### Volume per atom and density of crystals that contain antimony

Below you'll find the volume per atom and density of 9 crystals that contain antimony. Everything was calculated in the unnamed plane-wave code at the r2SCAN level. The mean atomic mass is fixed by the formula alone and isn't an output of the calculations.

```
crystal   structure  volume per atom (Å³)  mean atomic mass (u)  density (g/cm³)
Ga3Sb2P        P3m1                 25.92                    81             5.17
Mg3BiSb        P3m1                 27.02                    81             4.96
GaBSb2        P-4m2                 23.13                    81             5.82
BeGeSb2       P-4m2                 25.42                    81             5.31
Mn3Sb2        P-6m2                 19.26                    82             7.04
BaZnSbF      P4/nmm                 24.18                    86             5.90
PbSbBrO2       Cmcm                 20.16                    88             7.26
EuMg2Sb2      P-3m1                 29.49                    89             5.00
In4SbAs3      P-4m2                 30.14                   101             5.55
```

Crystals with a larger volume per atom mostly have a lower density. It doesn't hold for In4SbAs3 compared with Ga3Sb2P. Its volume per atom is larger (30.14 Å³ against 25.92 Å³), yet its density, at 5.55 g/cm³, is higher than that of Ga3Sb2P, at 5.17 g/cm³. Even though In4SbAs3 has the larger volume per atom, it is the denser of the two, because its atoms are heavier on average: 101 u against 81 u for Ga3Sb2P. Density is mean atomic mass over volume per atom, so that explains it. PbSbBrO2 has the highest density here, 7.26 g/cm³. At the other end is Mg3BiSb, with 4.96 g/cm³.